**Density of states near the Fermi level and substitution energy of point defects in crystals that contain tungsten**

The density of states near the Fermi level and substitution energy shown for these 9 point defects in crystals that contain tungsten are calculated values, obtained with PBEsol in VASP.

| crystal | crystal structure | defect | DOS within 0.4 eV of the Fermi level (states/eV per atom) | substitution energy (eV) |
|---|---|---|---|---|
| WSi2 | I4/mmm | Sn-doped, cell of 27 atoms | 0.14 | 2.243 |
| NbAl10W | P312 | Si-doped, cell of 48 atoms | 0.31 | −0.004 |
| WSiC2 | R3m | Al-doped, cell of 28 atoms | 0.37 | 0.166 |
| WP | WC type | O-doped, cell of 36 atoms | 0.41 | 0.433 |
| WMo3N4 | P-6m2 | O-doped, cell of 32 atoms | 0.42 | −0.091 |
| WN | WC type | Y-doped, cell of 36 atoms | 0.48 | −2.781 |
| Pt2W | Immm | Nb-doped, cell of 27 atoms | 0.51 | −1.176 |
| WMo2 | C2/m | Pb-doped, cell of 36 atoms | 0.57 | 2.760 |
| ReW6 | C2/m | Cr-doped, cell of 28 atoms | 0.63 | −0.001 |

Sn-doped WSi2 has the lowest density of states near the Fermi level in the set, 0.14 states/eV per atom, while that of Cr-doped ReW6 is the highest, at 0.63 states/eV per atom. There is no obvious trend linking density of states near the Fermi level to substitution energy among these crystals. Each defect is neutral, and any atom added or removed is taken from or given to the pure element.